The following table gives the layer spacing, mean nearest-neighbour distance and energy above the bulk of 6 sheets that contain silver. The values are results of r2SCAN+D3(BJ) calculations carried out in VASP.

| crystal | form | layer spacing (Å) | mean nearest-neighbour distance (Å) | energy above the bulk (J/m²) |
|---|---|---|---|---|
| Ag2IBr | 2 layers | 7.101 | 2.774 | 0.3 |
| AgBiPCl | 2 layers | 7.512 | 2.649 | 1.3 |
| AgBiCl2O | 2 layers | 6.537 | 2.426 | 0.9 |
| AgBiP2Se6 | 2 layers | 6.754 | 2.325 | 0.3 |
| AgF2 | 4 layers | 2.850 | 2.074 | 0.7 |
| AgNO2 | 2 layers | 3.503 | 1.469 | 0.6 |

Between energy above the bulk and mean nearest-neighbour distance the table reveals no consistent trend.